This entry gives the calculated band gap, formation energy and shear modulus for 14 crystals that contain zinc, obtained with r2SCAN+D3(BJ) in the unnamed plane-wave code.

| crystal | band gap (eV) | formation energy (eV/atom) | shear modulus (GPa) |
|---|---|---|---|
| Zn3Hg3Te2Se3S (P31m) | 0.41 | -0.4567 | 19.3 |
| Zn3Hg3TeSe3S2 (P31m) | 0.43 | -0.4973 | 20.0 |
| ZnSn2O3 (P2_1/m) | 1.16 | -1.3265 | 21.0 |
| ZnGaIn3CdO8 (R3m) | 1.85 | -1.7785 | 56.2 |
| BaSrZn2S2O2 (Amm2) | 2.77 | -2.0998 | 42.6 |
| SrZnSO (Cmcm) | 2.94 | -2.0962 | 44.6 |
| ScZn2Ga3O8 (R-3m) | 3.31 | -2.3141 | 81.4 |
| Sc3ZnGaCdO8 (R3m) | 3.33 | -2.8516 | 63.7 |
| ScZnGaO4 (Imma) | 3.40 | -2.6010 | 78.4 |
| Sc3Zn2GaO8 (R-3m) | 3.67 | -2.9048 | 78.1 |
| Sc2ZnO4 (spinel) | 3.69 | -3.2249 | 80.3 |
| MgZnH4O4 (C2/m) | 3.77 | -1.5891 | 42.1 |
| ZnCdCl4 (C2/m) | 4.40 | -1.3863 | 12.4 |
| K2MgZnF6 (Fm-3m) | 6.61 | -3.2363 | 46.1 |

The shear modulus ranges from 12.4 GPa for ZnCdCl4 to 81.4 GPa for ScZn2Ga3O8. The table shows a tendency for the formation energy to be lower when the shear modulus is higher.

Compared with K2MgZnF6, ScZn2Ga3O8 has a higher shear modulus (81.4 GPa against 46.1 GPa) and still a formation energy that is higher (-2.3141 eV/atom against -3.2363 eV/atom). Averaged over the 5 crystals that contain scandium, the shear modulus is 76.4 GPa. The remaining crystals average 33.8 GPa.